**Computed density and mean nearest-neighbour distance for crystals that contain copper**

The table that follows gathers 10 crystals that contain copper together with their density and mean nearest-neighbour distance. The values are not measured but calculated, with MACE-MPA-0 as implemented in MACE. The mean atomic mass in the table is not a result of the calculations. It follows directly from the chemical formula.

```
crystal            density (g/cm³)  mean nearest-neighbour distance (Å)  mean atomic mass (u)
Nd2MgCu2 (P4/mbm)            6.223                                 2.88                 87.98
AlCu2Pt (Heusler)           10.713                                 2.60                 87.29
SrLaCuO4 (I4mm)              6.241                                 2.12                 50.58
LiNi3Cu3Ge (Amm2)            7.917                                 2.52                 55.79
BaCu2S2 (I4/mmm)             5.518                                 2.59                 65.71
Cu2PtRh (I-4m2)             13.042                                 2.66                106.27
CuAu (P4/mmm)               14.317                                 2.72                130.26
Cu3Pt (Imm2)                12.271                                 2.61                 96.43
HfCdCu2S4 (I-42m)            5.203                                 2.39                 68.28
ScCuS2 (P3m1)                3.900                                 2.36                 43.16
```

Of the crystals in the table, CuAu has the highest density, 14.317 g/cm³, and ScCuS2 the lowest, 3.900 g/cm³. On the whole, crystals with a higher mean atomic mass also have a higher density, although the rule is not without exceptions. I note an exception in HfCdCu2S4 and SrLaCuO4. Although HfCdCu2S4 has a higher mean atomic mass (68.28 u) than SrLaCuO4 (50.58 u), its density of 5.203 g/cm³ is lower than the 6.241 g/cm³ found for SrLaCuO4. Comparing HfCdCu2S4 with SrLaCuO4, the heavier atoms of HfCdCu2S4 are outweighed by the larger space they fill. With a volume per atom of 21.79 Å³ against 13.46 Å³, HfCdCu2S4 ends up as the less dense crystal. If I take only the 3 crystals that contain sulfur, the mean density comes to 4.874 g/cm³. The remaining crystals give a mean of 10.103 g/cm³. Similar mean atomic masses do not imply similar densities, as Nd2MgCu2 and AlCu2Pt show: 87.98 u and 87.29 u in mean atomic mass, but 6.223 g/cm³ and 10.713 g/cm³ in density.